We take 9 crystals with the Heusler structure and compare their lattice parameter a, formation energy and density, calculated with MACE-MPA-0 using MACE. No calculation is needed for the mean atomic mass, since the formula fixes it.

```
crystal   a (Å)  formation energy (eV/atom)  mean atomic mass (u)  density (g/cm³)
NbAlOs2  6.2180                       −0.45                   125            13.82
TiTaRu2  6.2384                       −0.56                   108            11.79
LaAu2Sn  7.2716                       −0.73                   163            11.26
ZnNi2Cu  5.7326                       −0.10                    62             8.68
TiNbMo2  6.4227                       −0.10                    83             8.34
ScZn2Ru  6.2635                       −0.26                    69             7.48
CuSnSb2  7.2536                        0.32                   106             7.41
MnAlCu2  5.9436                       −0.14                    52             6.61
ScZn2Ni  6.1971                       −0.31                    59             6.54
```

Crystals with a larger lattice parameter a tend to have a higher mean atomic mass as well, though not in every case. TiNbMo2 breaks this: its lattice parameter a is larger than that of NbAlOs2, 6.4227 Å against 6.2180 Å, yet its mean atomic mass is lower, 83 u against 125 u. The largest lattice parameter a belongs to LaAu2Sn, at 7.2716 Å, and the smallest lattice parameter a to ZnNi2Cu, at 5.7326 Å. Split the table: the 3 crystals that contain zinc average 6.0644 Å in lattice parameter a, the remaining ones 6.5580 Å. Compare NbAlOs2 and ScZn2Ru: the lattice parameter a is almost equal (6.2180 Å against 6.2635 Å), the mean atomic mass is not (125 u against 69 u).